**Calculated maximum gap near the Fermi level and substitution energy of selenium-doped crystals**

This table gives 9 selenium-doped crystals and their maximum gap near the Fermi level and substitution energy. All values come from PBE calculations run in the unnamed plane-wave code.

| crystal | crystal structure | defect | max. gap near the Fermi level (eV) | substitution energy (eV) |
|---|---|---|---|---|
| Li3N | P6/mmm | Se-doped, +1% biaxial strain in the (0001) plane, cell of 32 atoms | 0.8 | −0.462 |
| HgTe | P3_221 | Se-doped, cell of 24 atoms | 0.8 | −0.115 |
| Zr3Hf2S10 | – | Se-doped, sheet, cell of 30 atoms | 1.1 | 0.342 |
| Al3AsP2 | P3m1 | Se-doped, cell of 48 atoms | 1.2 | 0.766 |
| AlGa2P3 | Imm2 | Se-doped, cell of 30 atoms | 1.7 | 0.772 |
| AuBr | Fddd | Se-doped, +2% biaxial strain in the (110) plane, cell of 32 atoms | 1.6 | 0.853 |
| BaSrCa2N2Cl2 | R3m | Se-doped, cell of 32 atoms | 1.9 | 1.833 |
| Cs2BrCl | R-3m | Se-doped, cell of 28 atoms | 3.2 | 2.954 |
| AlN | zinc blende | Se-doped, cell of 54 atoms | 2.9 | 4.867 |

Crystals with a higher substitution energy mostly have a larger maximum gap near the Fermi level as well. Se-doped AuBr and Se-doped AlGa2P3 are an exception. Se-doped AuBr has the higher substitution energy (0.853 eV against 0.772 eV). Yet its maximum gap near the Fermi level is smaller, at 1.6 eV against 1.7 eV. The substitution energy ranges from −0.462 eV for Se-doped Li3N to 4.867 eV for Se-doped AlN. The defects are neutral. Their energies are for atoms exchanged with the pure elements.